# Maximum shift of a host atom and maximum gap near the Fermi level of point defects in crystals that contain scandium

What follows are the calculated maximum shift of a host atom and maximum gap near the Fermi level of 14 point defects in crystals that contain scandium. The method was LDA, and the program was VASP 6.6.1.

```
crystal     crystal structure                                                             defect  max. shift of a host atom (Å)  max. gap near the Fermi level (eV)
YScAlN3                  P3m1                                Al-on-Sc antisite, cell of 24 atoms                          0.098                                 0.4
YScTa2O8                   P2           O vacancy (next to 1 Sc, 1 Ta and 1 Y), cell of 23 atoms                          0.339                                 3.0
ScAl2Ga3N6               P3m1                  Sc-on-Al antisite (site 2 of 2), cell of 36 atoms                          0.163                                 2.6
ScAlInN3                 P3m1                                       Sc vacancy, cell of 23 atoms                          0.124                                 1.9
YScSi2O7                   C2                                       Si vacancy, cell of 32 atoms                          1.375                                 2.2
Y3ScO6                     R3                          O vacancy (site 1 of 2), cell of 29 atoms                          0.118                                 2.8
ScInCu2O4               P-3m1                                  Sc interstitial, cell of 33 atoms                          0.823                                 0.2
ScBiTeSeS                   –  Se-on-S antisite (next to 2 Bi and 4 Sc), sheet, cell of 20 atoms                          0.086                                 0.5
YScInN3                  P3m1                                Sc-on-In antisite, cell of 24 atoms                          0.057                                 0.8
ScZnInO4                  R3m                O vacancy (next to 1 Sc and 3 Zn), cell of 27 atoms                          0.156                                 1.1
ScZnGaO4                  R3m                O vacancy (next to 3 Sc and 1 Zn), cell of 27 atoms                          0.428                                 1.3
YSc2AlN4                  R3m                                       Al vacancy, cell of 31 atoms                          0.148                                 0.4
Sc7AlN8                  Cmmm                         Sc vacancy (site 2 of 3), cell of 31 atoms                          0.195                                 0.3
Sc2AlGaO6                  R3                                  Li interstitial, cell of 41 atoms                          0.240                                 4.4
```

At the top of the maximum gap near the Fermi level scale sits the Li interstitial in Sc2AlGaO6, with 4.4 eV. At the bottom sits the Sc interstitial in ScInCu2O4, with 0.2 eV. Sorting the crystals by maximum shift of a host atom does not sort them by maximum gap near the Fermi level in any recognisable way.